# Density, minimum direct gap and volume per atom calculated for crystals that contain nitrogen

The table below lists the density, minimum direct gap and volume per atom of 18 crystals that contain nitrogen, all calculated with r2SCAN in VASP 6.6.1.

| crystal | structure | density (g/cm³) | minimum direct gap (eV) | volume per atom (Å³) |
|---|---|---|---|---|
| Hf3Ge3N8 | C2 | 8.26 | 2.22 | 12.42 |
| La2TaN3O | Immm | 8.25 | 0.66 | 14.86 |
| ScGaIn2N4 | C2/m | 7.16 | 1.71 | 11.61 |
| LuScAlN3 | Imm2 | 7.14 | 1.66 | 11.19 |
| Cu3N | ReO3 type | 6.22 | 0.85 | 13.66 |
| AlIn2N3 | Imm2 | 6.05 | 0.94 | 13.67 |
| AlGa4InN6 | P3m1 | 5.86 | 1.24 | 11.92 |
| AlGa5N6 | P31m | 5.65 | 2.72 | 11.26 |
| Al3Ga2In3N8 | P3m1 | 5.59 | 0.90 | 12.56 |
| Sc2In2N3F3 | C2 | 5.10 | 2.38 | 13.62 |
| Sc2Al3InN6 | Cm | 5.03 | 2.45 | 10.17 |
| Al2Ga3N5 | R3m | 5.02 | 2.78 | 11.03 |
| Sr2CrN3 | P-1 | 4.76 | 1.03 | 15.66 |
| YAl4N5 | I4/m | 4.55 | 3.25 | 9.74 |
| Si4GeSnN8 | Pm | 4.23 | 3.40 | 11.65 |
| Al3Ga4P3N4 | Cm | 4.19 | 0.76 | 14.41 |
| AlB2N3 | P-4m2 | 3.45 | 3.92 | 7.26 |
| LiMgN | half-Heusler | 2.47 | 3.17 | 10.14 |

Across the table, the volume per atom was generally smaller for crystals whose minimum direct gap was larger. The tendency did not hold for Si4GeSnN8 and Sc2Al3InN6. Although the minimum direct gap of Si4GeSnN8 was larger (3.40 eV, compared with 2.45 eV), its volume per atom came out larger (11.65 Å³, compared with 10.17 Å³). Of the crystals in the table, AlB2N3 had the largest minimum direct gap, at 3.92 eV, and La2TaN3O the smallest minimum direct gap, at 0.66 eV.